For 15 crystals of four elements, the table gives the minimum direct gap and effective electron mass as calculated with r2SCAN in GPAW. Prior to these calculations, the structures were relaxed with PBEsol. The mean atomic mass follows from the formula and is not a calculated result.

```
crystal      structure  mean atomic mass (u)  minimum direct gap (eV)  electron mass (mₑ)
LiGaSiO4          C2/m                  24.1                      4.3               0.424
KInP2S7             C2                  40.0                      2.5               1.291
Sr2NiTeO6         C2/m                  45.8                      1.7               1.324
Al4SbAsP2         Pmm2                  45.8                      1.0               0.276
Y3Sc2InN6         P2/m                  46.3                      1.0               0.302
CuTeCN             R3m                  54.3                      1.8               0.649
KLaHf2O6          Amm2                  63.1                      4.3               0.657
Cs2NaLuCl6       Fm-3m                  67.6                      6.0               1.155
BeCd3Se2S2        P3m1                  71.0                      1.4               0.166
Ga2AgAuS4       P222_1                  71.6                      0.9               0.133
MgCd3Se2S2        P3m1                  72.9                      1.5               0.160
Ba2WPbO6          I4/m                  76.2                      2.2               0.701
In7SbAs2P4          Cm                  85.7                      0.3               0.040
CsGeI2Br            Cm                 107.8                      0.8               0.197
Cd3HgTe2Se2         Pm                 118.9                      0.4               0.062
```

Of all entries, Sr2NiTeO6 has the largest effective electron mass and In7SbAs2P4 the smallest effective electron mass, with 1.324 mₑ and 0.040 mₑ. Where the minimum direct gap is larger, the effective electron mass is mostly larger as well. Against this tendency, LiGaSiO4 has a larger minimum direct gap than Sr2NiTeO6 (4.3 eV and 1.7 eV) and still a smaller effective electron mass (0.424 mₑ and 1.324 mₑ).